# Distance to the site's neighbours and substitution energy across point defects in crystals that contain bromine

UPET calculations with PET-OMAD-S gave the distance to the site's neighbours and substitution energy of the 8 point defects in crystals that contain bromine set out in the table.

```json
[
  {"crystal": "Sc2PBr3", "crystal structure": "P4/mmm", "defect": "Te-doped, cell of 24 atoms", "mean distance to neighbours (Å)": 2.898, "substitution energy (eV)": -1.0},
  {"crystal": "CdSbS2Br", "crystal structure": "C2/m", "defect": "Na-doped, cell of 30 atoms", "mean distance to neighbours (Å)": 2.804, "substitution energy (eV)": -0.6},
  {"crystal": "CsGeBr3", "crystal structure": "R3m", "defect": "In-doped, cell of 35 atoms", "mean distance to neighbours (Å)": 2.781, "substitution energy (eV)": -0.3},
  {"crystal": "WAsBr", "crystal structure": "–", "defect": "Te-doped, sheet, cell of 36 atoms", "mean distance to neighbours (Å)": 2.710, "substitution energy (eV)": -0.1},
  {"crystal": "CaMgAsBr", "crystal structure": "Pmm2", "defect": "P-doped, cell of 32 atoms", "mean distance to neighbours (Å)": 2.580, "substitution energy (eV)": 0.0},
  {"crystal": "LiBr", "crystal structure": "wurtzite", "defect": "Cu-doped, cell of 36 atoms", "mean distance to neighbours (Å)": 2.437, "substitution energy (eV)": 2.7},
  {"crystal": "Cu2SeBr", "crystal structure": "R3m", "defect": "S-doped, cell of 28 atoms", "mean distance to neighbours (Å)": 2.184, "substitution energy (eV)": 0.2},
  {"crystal": "NbBr2O", "crystal structure": "–", "defect": "Sb-doped, sheet, cell of 32 atoms", "mean distance to neighbours (Å)": 2.160, "substitution energy (eV)": 3.6}
]
```

- The highest substitution energy in the table belongs to Sb-doped NbBr2O (3.6 eV), and the lowest to Te-doped Sc2PBr3 (−1.0 eV).
- By and large, the distance to the site's neighbours falls as the substitution energy rises. Crystals whose substitution energy is higher tend to have a distance to the site's neighbours that is smaller.
- It does not hold for Cu-doped LiBr against S-doped Cu2SeBr: substitution energy 2.7 eV against 0.2 eV, but distance to the site's neighbours 2.437 Å against 2.184 Å, so the distance to the site's neighbours of Cu-doped LiBr is larger.

Defect energies are given for neutral defects, with atoms exchanged with the pure elements.